This table lists 15 crystals of two elements. For each one it gives the elastic constant C11, transverse speed of sound and density. All values were calculated with PET-OMat-S+D3(BJ) in UPET.

| crystal | C11 (GPa) | transverse speed of sound (km/s) | density (g/cm³) |
|---|---|---|---|
| AlN (rock salt) | 422.33 | 7.151 | 4.17 |
| ScN (P6_3/mmc) | 229.18 | 4.506 | 3.68 |
| Ge3N4 (I-43d) | 259.68 | 4.122 | 5.69 |
| MgSe (rock salt) | 134.74 | 3.289 | 4.30 |
| SrH2 (fluorite) | 73.98 | 3.063 | 3.04 |
| GaAs (zinc blende) | 101.88 | 2.736 | 5.23 |
| InP (zinc blende) | 88.98 | 2.519 | 4.73 |
| GaSb (zinc blende) | 76.79 | 2.360 | 5.52 |
| BeTe2 (Pa-3) | 88.23 | 2.274 | 6.61 |
| BaTe (rock salt) | 76.96 | 1.819 | 5.14 |
| In2Te5 (I4/m) | 48.16 | 1.615 | 6.14 |
| HgS (zinc blende) | 68.06 | 1.505 | 7.45 |
| InSb (zinc blende) | 47.68 | 1.485 | 5.58 |
| HgTe (zinc blende) | 52.90 | 1.437 | 7.75 |
| CdTe (zinc blende) | 44.18 | 1.295 | 5.74 |

Put the transverse speed of sound next to the elastic constant C11. Mostly, when one goes up, so does the other. The trend isn't perfect. Compare SrH2 with BeTe2. Transverse speed of sound: 3.063 km/s and 2.274 km/s. Elastic constant C11: 73.98 GPa and 88.23 GPa. So SrH2 has the higher transverse speed of sound, but its elastic constant C11 is lower.

Average the transverse speed of sound over the 3 crystals that contain nitrogen. You get 5.260 km/s. Over the rest, 2.116 km/s. Which crystal has the highest transverse speed of sound? That's AlN, at 7.151 km/s. The lowest belongs to CdTe, at 1.295 km/s.